Listed here are 11 films with (11-20) faces with their ionisation energy, electron affinity and band gap. All values were calculated with LDA in VASP. With PBE, the crystal structures had been relaxed prior to the calculations reported here.

```
crystal            crystal structure             film  ionisation energy (eV)  electron affinity (eV)  band gap (eV)
LiBC(11-20)                 P6_3/mmc            6.9 Å                   4.736                    3.70           1.03
AlIn2As3(11-20)                 P3m1            8.5 Å                   5.285                    4.30           0.98
LiGaSe2(11-20)                   R3m            6.1 Å                   6.027                    4.72           1.30
BeSe(11-20)                 wurtzite           14.6 Å                   6.142                    3.18           2.97
GaIn2SbAs2(11-20)               P3m1            6.6 Å                   5.038                    4.70           0.34
ZnHgSe2(11-20)                  P3m1            4.2 Å                   6.082                    4.22           1.86
Si(11-20)                        R-3  7.1 Å, H-capped                   4.990                    3.65           1.34
SiGe(11-20)                    P-3m1  7.9 Å, H-capped                   4.897                    3.59           1.30
AlN(11-20)                  wurtzite            9.4 Å                   6.126                    3.19           2.94
CaMg2Bi2(11-20)                P-3m1            9.6 Å                   4.375                    3.77           0.60
Sr2H3I(11-20)                  P-3m1           10.6 Å                   3.796                    1.68           2.12
```

Where the band gap is larger, the electron affinity is in most cases smaller. One case against the tendency: LiGaSe2(11-20), with a larger band gap than CaMg2Bi2(11-20) (1.30 eV against 0.60 eV), has an electron affinity of 4.72 eV, which is larger than the 3.77 eV of CaMg2Bi2(11-20). ZnHgSe2(11-20) and SiGe(11-20) also depart from the tendency. The band gap of ZnHgSe2(11-20) is larger (1.86 eV versus 1.30 eV), but its electron affinity of 4.22 eV is larger than the 3.59 eV of SiGe(11-20). The band gap ranges from 0.34 eV for GaIn2SbAs2(11-20) to 2.97 eV for BeSe(11-20).